Calculated values of minimum direct gap and refractive index are given for 8 crystals of three elements. The calculations used r2SCAN+D3(BJ) in the unnamed plane-wave code. Before the calculations, the structures were relaxed using r2SCAN.

| crystal | structure | minimum direct gap (eV) | long-wavelength refractive index |
|---|---|---|---|
| ThTi2O6 | C2/m | 3.697 | 2.2 |
| ThHf2O6 | C2/m | 5.670 | 2.0 |
| MgHfO3 | R-3 | 5.640 | 1.9 |
| SrHfO3 | R-3 | 5.267 | 1.9 |
| ScAl3O6 | R-3 | 5.811 | 1.8 |
| Rb3NbO8 | I-42m | 3.484 | 1.6 |
| K3NbO8 | I-42m | 3.434 | 1.6 |
| Ba4ClF7 | Pm | 6.728 | 1.6 |

The data show no evident relation between the refractive index and the minimum direct gap.